Lattice parameter c, volume per atom, formation energy and band gap for a set of crystals of space group I-42d that contain selenium

Calculations with PBEsol in Quantum ESPRESSO gave the lattice parameter c, volume per atom, formation energy and band gap of 7 crystals of space group I-42d that contain selenium, which are collected in this table.

```json
[
  {"crystal": "KInSe2", "c (Å)": 9.04, "volume per atom (Å³)": 31.9, "formation energy (eV/atom)": -0.8465, "band gap (eV)": 1.3},
  {"crystal": "LiTlSe2", "c (Å)": 12.03, "volume per atom (Å³)": 26.7, "formation energy (eV/atom)": -0.5846, "band gap (eV)": 0.8},
  {"crystal": "AlAgSe2", "c (Å)": 11.03, "volume per atom (Å³)": 24.1, "formation energy (eV/atom)": -0.5689, "band gap (eV)": 1.1},
  {"crystal": "GaAgSe2", "c (Å)": 11.10, "volume per atom (Å³)": 24.3, "formation energy (eV/atom)": -0.4101, "band gap (eV)": 0.2},
  {"crystal": "InCuSe2", "c (Å)": 11.59, "volume per atom (Å³)": 24.0, "formation energy (eV/atom)": -0.4057, "band gap (eV)": 0.0},
  {"crystal": "InAgSe2", "c (Å)": 11.87, "volume per atom (Å³)": 27.3, "formation energy (eV/atom)": -0.3703, "band gap (eV)": 0.0},
  {"crystal": "TlAgSe2", "c (Å)": 12.23, "volume per atom (Å³)": 28.4, "formation energy (eV/atom)": -0.1447, "band gap (eV)": 0.0}
]
```

Where the band gap was larger, the formation energy was usually lower. AlAgSe2 and LiTlSe2 went against this. With a band gap of 1.1 eV, AlAgSe2 exceeded LiTlSe2, at 0.8 eV, yet the formation energy of AlAgSe2 was -0.5689 eV/atom and thus higher than the -0.5846 eV/atom of LiTlSe2.